The table below lists the density of states near the Fermi level and distance to the site's neighbours of 11 hafnium-doped crystals, all calculated at the HSE06 level with the unnamed plane-wave code.

| crystal | crystal structure | defect | DOS within 0.4 eV of the Fermi level (states/eV per atom) | mean distance to neighbours (Å) |
|---|---|---|---|---|
| Ti5Se4 | I4/m | Hf-doped, cell of 27 atoms | 0.534 | 2.722 |
| TiIr3 | Cu3Au type | Hf-doped, cell of 32 atoms | 0.534 | 2.758 |
| TiPt3 | P6_3/mmc | Hf-doped, cell of 32 atoms | 0.223 | 2.796 |
| W2B | I4/mcm | Hf-doped, cell of 24 atoms | 0.392 | 2.796 |
| TiAl3 | Cu3Au type | Hf-doped, cell of 32 atoms | 0.435 | 2.843 |
| NbCr2 | cubic Laves | Hf-doped, cell of 24 atoms | 0.593 | 2.895 |
| ZrTe | WC type | Hf-doped, cell of 36 atoms | 0.143 | 2.899 |
| Au | fcc | Hf-doped, cell of 27 atoms | 0.294 | 2.901 |
| Au5Sn | R32 | Hf-doped, cell of 24 atoms | 0.283 | 2.957 |
| Ti3Au | Pm-3n | Hf-doped, cell of 32 atoms | 0.656 | 2.991 |
| Zr6In2Co | P-62m | Hf-doped, cell of 27 atoms | 0.864 | 3.217 |

No crystal in the table exceeds Hf-doped Zr6In2Co in density of states near the Fermi level (0.864 states/eV per atom), and none falls below Hf-doped ZrTe (0.143 states/eV per atom). Within this table, the density of states near the Fermi level and the distance to the site's neighbours show no clear relation to one another.